**Computed Debye temperature and volume per atom for crystals that contain tin**

Using PBE in GPAW 26.7.0, we calculated the Debye temperature and volume per atom of 9 crystals that contain tin, and the results are listed below.

```
crystal,structure,elastic Debye temperature (K),volume per atom (Å³)
Sr2TiSnO6,Fm-3m,576.39,13.015
Cd2SnO4,Pbam,342.30,13.141
CoRu2Sn,Heusler,343.21,14.857
Mg4SiSn,P4/mmm,387.12,23.748
Si5SnC6,P31m,918.18,11.371
Zr3TiNi4Sn4,P-43m,383.63,18.885
YSn3,Cu3Au type,177.80,26.203
LiScSn,half-Heusler,320.84,21.113
RbSnBr3,cubic perovskite,144.51,40.646
```

The table spans volume per atom values from 11.371 Å³ for Si5SnC6 up to 40.646 Å³ for RbSnBr3. In most cases, the crystals with a higher Debye temperature show a smaller volume per atom. Exceptions exist. Take Mg4SiSn: its Debye temperature, 387.12 K, is higher than that of Cd2SnO4, 342.30 K. Yet its volume per atom, 23.748 Å³, is larger than that of Cd2SnO4, 13.141 Å³.

With PBE, expect volumes a bit above the measured values and densities a bit below.